**Worked example with antimony-doped crystals: maximum gap near the Fermi level, substitution energy and distance to the site's neighbours**

In this example, VASP and PBEsol were used to calculate the maximum gap near the Fermi level, substitution energy and distance to the site's neighbours for 15 antimony-doped crystals, and the results are collected in the table below.

```
crystal    crystal structure                             defect  max. gap near the Fermi level (eV)  substitution energy (eV)  mean distance to neighbours (Å)
Sr4As2O               I4/mmm         Sb-doped, cell of 35 atoms                                 1.1                     0.144                             3.42
CdS                 wurtzite         Sb-doped, cell of 36 atoms                                 0.5                     2.685                             2.73
ZnGa2S4                  I-4         Sb-doped, cell of 35 atoms                                 1.3                     3.495                             2.68
Al5GaAs6                Pmm2         Sb-doped, cell of 24 atoms                                 1.0                     0.705                             2.60
Si7Ge                   Pmm2         Sb-doped, cell of 32 atoms                                 0.3                     0.895                             2.57
Si                   diamond         Sb-doped, cell of 54 atoms                                 0.5                     0.901                             2.56
ZnS              zinc blende         Sb-doped, cell of 32 atoms                                 1.4                     3.305                             2.53
Ti2CdSnO6                 R3         Sb-doped, cell of 40 atoms                                 1.3                     1.367                             2.38
MgZnO2                    Pm         Sb-doped, cell of 24 atoms                                 1.5                     5.343                             2.25
SiPbC2                 P-4m2         Sb-doped, cell of 32 atoms                                 1.0                    -0.072                             2.15
Zr3SiO8                 Cmmm         Sb-doped, cell of 24 atoms                                 0.9                     6.521                             2.12
Sn3PbO4                    –  Sb-doped, sheet, cell of 32 atoms                                 2.6                     1.620                             2.09
SiGeSn2O8               Cmmm         Sb-doped, cell of 24 atoms                                 0.8                     1.772                             2.06
GeC3O8                    C2         Sb-doped, cell of 24 atoms                                 2.4                    -0.406                             2.03
ZrTiO4                  C2/m         Sb-doped, cell of 36 atoms                                 3.0                     6.119                             2.01
```

Among these crystals, Sb-doped Zr3SiO8 has the highest substitution energy (6.521 eV). The lowest value, -0.406 eV, is found for Sb-doped GeC3O8. Next, look at maximum gap near the Fermi level against substitution energy. Here the values do not follow any clear pattern. On average, the substitution energy is 4.048 eV for the 3 crystals that contain zinc and 1.854 eV for the remaining ones.

The defects are neutral, and their energies are for atoms exchanged with the pure elements.